Calculations with PBEsol, performed in GPAW with local orbitals, provide the band gap and ionisation energy of the 8 films with (110) faces gathered in the following table. The structures used here had previously been relaxed with r2SCAN.

```
crystal        crystal structure             film  band gap (eV)  ionisation energy (eV)
Ta2O5(110)                  C2/c            9.1 Å           2.89                   6.710
SiGe(110)            zinc blende  7.8 Å, H-capped           1.24                   4.436
Ba2YNbO6(110)              Fm-3m            9.0 Å           2.21                   5.351
BAs(110)             zinc blende            8.4 Å           0.46                   5.119
MgGeP2(110)                I-42d            8.2 Å           1.02                   5.375
CdGeP2(110)                I-42d            4.0 Å           1.19                   5.562
SiO2(110)                 C222_1            4.4 Å           6.08                   8.117
SnPbTe2(110)              P4/mmm            9.5 Å           0.40                   4.168
```

The highest ionisation energy in the table belongs to SiO2(110) (8.117 eV), and the lowest to SnPbTe2(110) (4.168 eV). Crystals with a larger band gap tend to have a higher ionisation energy as well.

Among the departures from this tendency is SiGe(110). Its band gap of 1.24 eV exceeds the 1.02 eV of MgGeP2(110), whereas its ionisation energy (4.436 eV) is lower than the 5.375 eV found for MgGeP2(110). The 3 crystals that contain oxygen have a mean ionisation energy of 6.726 eV, compared with 4.932 eV for the rest.